**Minimum direct gap, formation energy, density and lattice parameter a of crystals of space group P3m1 that contain selenium**

We calculated the minimum direct gap, formation energy, density and lattice parameter a of 9 crystals of space group P3m1 that contain selenium with rSCAN, running the calculations in VASP 6.6.1. The table gathers the results.

```
crystal  minimum direct gap (eV)  formation energy (eV/atom)  density (g/cm³)   a (Å)
Mg3SeS2                     3.38                      -1.589            2.527  4.0578
CaZnSeS                     2.27                      -1.389            3.384  4.1555
MgZnSeS                     2.49                      -1.214            3.677  3.9920
CaZnSe2                     1.84                      -1.310            3.828  4.2679
MgZnSe2                     2.21                      -1.140            4.207  4.0984
Zn3SeS2                     2.11                      -0.927            4.574  3.8725
ZnBeSe2                     2.85                      -0.850            4.837  3.8191
Cd3SeS2                     1.13                      -0.769            5.018  4.2141
CdPbSe2                     1.87                      -0.570            5.868  4.3617
```

- For minimum direct gap, the table runs from 1.13 eV for Cd3SeS2 up to 3.38 eV for Mg3SeS2.
- As a rough rule, crystals with a larger minimum direct gap tend to have a smaller lattice parameter a.
- Not every pair follows this rule. Mg3SeS2 has a larger minimum direct gap than Zn3SeS2 (3.38 eV against 2.11 eV), yet its lattice parameter a is larger: 4.0578 Å against 3.8725 Å.
- CdPbSe2 and Cd3SeS2 break the trend as well: CdPbSe2 has the larger minimum direct gap (1.87 eV against 1.13 eV), yet its lattice parameter a of 4.3617 Å is larger than the 4.2141 Å of Cd3SeS2.